The 14 crystals that contain vanadium in the following table are characterised by their transverse speed of sound and longitudinal speed of sound, each value being the result of a calculation with PET-OMat-S in UPET.

\begin{tabular}{lrrr}
\hline
crystal & structure & transverse speed of sound (km/s) & longitudinal speed of sound (km/s) \\
\hline
VAlSiC & R3m & 4.56 & 8.0 \\
TaNbV2C4 & C2/m & 4.54 & 7.8 \\
TaNb2V3N6 & P-6 & 4.43 & 8.0 \\
Ti2TaVO8 & Pmmm & 3.86 & 7.5 \\
Ta3VC4 & C2/m & 3.76 & 6.5 \\
TiTaVB3 & Imm2 & 3.72 & 6.9 \\
TiTa2VO8 & P2/m & 3.42 & 6.4 \\
TaNbV2O8 & C222 & 3.18 & 6.7 \\
VCrAs2 & P-3m1 & 2.95 & 4.8 \\
TaNbV2Se8 & P-1 & 2.60 & 4.1 \\
VPdPt & Fmm2 & 2.58 & 4.9 \\
VCr & CsCl type & 2.43 & 6.1 \\
VCu8 & I4/mmm & 2.25 & 4.8 \\
VPdTe2S2 & P2/m & 1.91 & 3.2 \\
\hline
\end{tabular}

A tendency can be seen between the two properties, in that a higher longitudinal speed of sound usually comes with a higher transverse speed of sound. A departure from this tendency is seen for VCr and VCrAs2. Of the two, VCr has the higher longitudinal speed of sound, 6.1 km/s compared with 4.8 km/s, whereas its transverse speed of sound, 2.43 km/s, is lower than the 2.95 km/s of VCrAs2. Among the 3 crystals that contain carbon, the longitudinal speed of sound is 7.4 km/s on average, while the remaining crystals give a mean of 5.8 km/s.